Debye temperature and formation energy of crystals of space group P4/mmm from calculation

Calculations with PET-OMat-S in UPET 0.3.1 supply the Debye temperature and formation energy of 11 crystals of space group P4/mmm, and the table collects the results.

| crystal | elastic Debye temperature (K) | formation energy (eV/atom) |
|---|---|---|
| Cs2MgPbBr6 | 143 | −1.5733 |
| InPd2Sb | 149 | −0.3588 |
| Sn2TeS | 207 | −0.2763 |
| InPt5Pb | 213 | −0.2063 |
| AgMo | 277 | 0.4998 |
| Pd4SiGe | 282 | −0.5434 |
| CoCuW2 | 325 | 0.2225 |
| HfAlPd6 | 326 | −0.7708 |
| MnAl2W | 399 | −0.0610 |
| FeCoNi2 | 484 | −0.0645 |
| Al3Co2Ir | 505 | −0.7195 |

Comparing the formation energy with the Debye temperature across the table, we find no consistent pattern connecting them. Of all the crystals in the table, AgMo has the highest formation energy, at 0.4998 eV/atom, whereas Cs2MgPbBr6 has the lowest formation energy, at −1.5733 eV/atom.